For this table I ran VASP with SOGGA on 8 crystals that contain selenium and took their mean nearest-neighbour distance, density and formation energy from the output. The column with the mean atomic mass is taken from the formula, not from the calculations.

| crystal | structure | mean atomic mass (u) | mean nearest-neighbour distance (Å) | density (g/cm³) | formation energy (eV/atom) |
|---|---|---|---|---|---|
| ZrSe | NiAs type | 85.1 | 2.7165 | 7.4 | -1.43 |
| In3AgAs2Se2 | P-4m2 | 95.0 | 2.6075 | 5.7 | -0.23 |
| MgCdSe2 | Cm | 73.7 | 2.5784 | 4.5 | -0.82 |
| Hg2SeS | Cm | 128.1 | 2.5678 | 7.9 | -0.16 |
| CaMgGaAgSe4 | I-4 | 69.7 | 2.5075 | 4.3 | -0.86 |
| Mg2GaAgSe4 | I-42m | 67.8 | 2.4711 | 4.5 | -0.75 |
| AlWSe4 | Cmmm | 87.8 | 2.4677 | 6.8 | -0.26 |
| CoCu2GeSe4 | I-42m | 71.8 | 2.3344 | 5.9 | -0.14 |

As far as I can see, density and mean atomic mass tend to rise together here. I'd point out ZrSe and In3AgAs2Se2 as a counterexample. ZrSe has a density of 7.4 g/cm³ and In3AgAs2Se2 one of 5.7 g/cm³, while their mean atomic masses are 85.1 u and 95.0 u, so the mean atomic mass of ZrSe is lower.

In3AgAs2Se2 is less dense than ZrSe even though its atoms are heavier, because they take up more room: 27.5 Å³ per atom against 19.1 Å³. Hg2SeS comes out on top in density at 7.9 g/cm³, while CaMgGaAgSe4 sits at the bottom with 4.3 g/cm³. For the 3 crystals that contain magnesium I get a mean density of 4.4 g/cm³, against 6.7 g/cm³ for all the others.